Let me start with what is in the table: 9 carbon vacancies and their outward shift of the neighbours and maximum shift of a host atom, each value from an unnamed-code calculation with LDA.

```
crystal   crystal structure                                                    defect  mean outward shift of neighbours (Å)  max. shift of a host atom (Å)
C                  P6_3/mmc                 C vacancy (site 2 of 2), cell of 47 atoms                                 0.007                            0.0
Ta2W2CN3               Cmm2                               C vacancy, cell of 31 atoms                                -0.010                            0.0
TaC                 WC type                               C vacancy, cell of 35 atoms                                 0.061                            0.1
TaNbC2                P-6m2       C vacancy (next to 2 Nb and 3 Ta), cell of 47 atoms                                -0.016                            0.1
HfTa2C3                Immm                 C vacancy (site 1 of 2), cell of 29 atoms                                 0.085                            0.1
Ti4VCrC4               C2/m  C vacancy (next to 1 Cr, 3 Ti and 2 V), cell of 29 atoms                                 0.064                            0.1
SiSn3C4               P-43m                               C vacancy, cell of 31 atoms                                -0.042                            0.2
Nb4P3C                 P3m1                 C vacancy (site 2 of 2), cell of 47 atoms                                 0.149                            0.2
GeSn3C2               I-4m2                               C vacancy, cell of 29 atoms                                -0.006                            0.5
```

If we look down the outward shift of the neighbours column, the C vacancy in Nb4P3C has the largest outward shift of the neighbours, 0.149 Å, while the C vacancy in SiSn3C4 has the smallest outward shift of the neighbours, -0.042 Å. Sorting these crystals by maximum shift of a host atom tells us nothing clear about their outward shift of the neighbours.